# Crystals with the rutile structure: minimum optical phonon frequency and lattice parameter c

The table below covers 8 crystals with the rutile structure. For each one it gives the minimum optical phonon frequency and lattice parameter c as I computed them with PET-OMat-S in UPET.

| crystal | min. optical phonon at Γ (cm⁻¹) | c (Å) |
|---|---|---|
| IrO2 | 166.46 | 3.19 |
| VF2 | 98.19 | 3.32 |
| NbO2 | 97.42 | 2.95 |
| HfO2 | 94.35 | 3.22 |
| ZrO2 | 78.22 | 3.27 |
| CoF2 | 59.31 | 3.19 |
| FePb2 | 19.26 | 3.34 |
| MgF2 | -37.39 | 3.10 |

The minimum optical phonon frequency tells you little about the lattice parameter c in this table. I don't see a consistent pattern. I get the highest minimum optical phonon frequency for IrO2, 166.46 cm⁻¹, and the lowest minimum optical phonon frequency for MgF2, -37.39 cm⁻¹. I get a mean minimum optical phonon frequency of 109.11 cm⁻¹ for the 4 crystals that contain oxygen and 34.84 cm⁻¹ for all others. I should point out the negative entries in the table. They are imaginary phonon frequencies, and they show that the structure is not stable in this form.